The following table holds Fermi velocity and degree of spin polarisation near the Fermi level of 10 crystals of two elements, as computed with PBEsol in Elk 10.4.9. We take structures that were relaxed beforehand with PBE, not with the method of these calculations. The mean atomic mass is not a calculated result. It follows directly from the formula.

```
crystal	mean Fermi velocity (×10⁵ m/s)	degree of spin polarisation (%)	mean atomic mass (u)
TmN (rock salt)	0.662	93	91.47
ErH2 (fluorite)	0.505	90	56.43
TmSb (NiAs type)	0.680	86	145.34
FeCu2 (fluorite)	3.328	62	60.98
CoSi (CsCl type)	2.491	55	43.51
AlNi3 (Cu3Au type)	2.339	43	50.77
Co2Si (antifluorite)	2.963	41	48.65
CeY (R-3m)	1.690	37	114.51
MnPt3 (Cu3Au type)	4.003	25	160.04
CrH2 (fluorite)	3.190	8	18.00
```

For the degree of spin polarisation near the Fermi level, TmN leads the table with 93 %, and CrH2 comes last with 8 %. The degree of spin polarisation near the Fermi level and the Fermi velocity tend to move in opposite directions: a higher degree of spin polarisation near the Fermi level usually comes with a lower Fermi velocity. FeCu2 and CeY do not fit the tendency. With the higher degree of spin polarisation near the Fermi level (62 % against 37 %), FeCu2 still has the higher Fermi velocity (3.328 ×10⁵ m/s against 1.690 ×10⁵ m/s).